8 single layers are listed below with their band gap and net spin moment per atom. All values were calculated with RPBE in GPAW. Structures: relaxed with PBEsol before these calculations.

| crystal | band gap (eV) | net moment per atom (μB) |
|---|---|---|
| TiMnBr2O2 | 0.00 | 0.8 |
| MnFeBr4 | 0.00 | 1.5 |
| CrSnTe3 | 0.22 | 0.6 |
| CrTe2 | 0.00 | 0.0 |
| VTe2 | 0.00 | 0.2 |
| CrSiTe3 | 0.44 | 0.6 |
| TiNiBr2O2 | 0.21 | 0.3 |
| CrGeTe3 | 0.28 | 0.6 |

- In this set, the net spin moment per atom is no guide to the band gap.
- The mean net spin moment per atom is 0.4 μB among the 5 crystals that contain tellurium and 0.9 μB among the others.
- Range of the net spin moment per atom: from 0.0 μB for CrTe2 to 1.5 μB for MnFeBr4.